This update covers 8 films with (110) faces, with the mean nearest-neighbour distance, work function and surface energy of each calculated with r2SCAN in the unnamed code.

<table>
<tr><th>crystal</th><th>crystal structure</th><th>film</th><th>mean nearest-neighbour distance (Å)</th><th>work function (eV)</th><th>surface energy (J/m²)</th></tr>
<tr><td>AuO(110)</td><td>P2_1/c</td><td>10.9 Å</td><td>2.01</td><td>6.443</td><td>1.158</td></tr>
<tr><td>CuSe(110)</td><td>zinc blende</td><td>5.7 Å</td><td>2.30</td><td>5.820</td><td>0.564</td></tr>
<tr><td>AuPd(110)</td><td>P4/mmm</td><td>12.0 Å</td><td>2.82</td><td>5.320</td><td>1.462</td></tr>
<tr><td>Al4Ni5Cu(110)</td><td>P4/mmm</td><td>8.1 Å</td><td>2.41</td><td>4.812</td><td>1.787</td></tr>
<tr><td>NbRuSb(110)</td><td>half-Heusler</td><td>6.6 Å</td><td>2.58</td><td>4.162</td><td>1.993</td></tr>
<tr><td>Ti(110)</td><td>fcc</td><td>5.7 Å</td><td>2.72</td><td>3.280</td><td>2.035</td></tr>
<tr><td>Li(110)</td><td>fcc</td><td>10.7 Å</td><td>3.06</td><td>2.918</td><td>0.535</td></tr>
<tr><td>Ac(110)</td><td>fcc</td><td>9.8 Å</td><td>3.92</td><td>2.713</td><td>0.715</td></tr>
</table>

Of the crystals in the table, Ac(110) has the largest mean nearest-neighbour distance, at 3.92 Å, and AuO(110) the smallest, at 2.01 Å. Where the work function is larger, the mean nearest-neighbour distance is usually smaller. The trend does not hold for AuPd(110) compared with NbRuSb(110). With 5.320 eV against 4.162 eV, AuPd(110) has the larger work function, but its mean nearest-neighbour distance of 2.82 Å is larger than that of NbRuSb(110), which is 2.58 Å.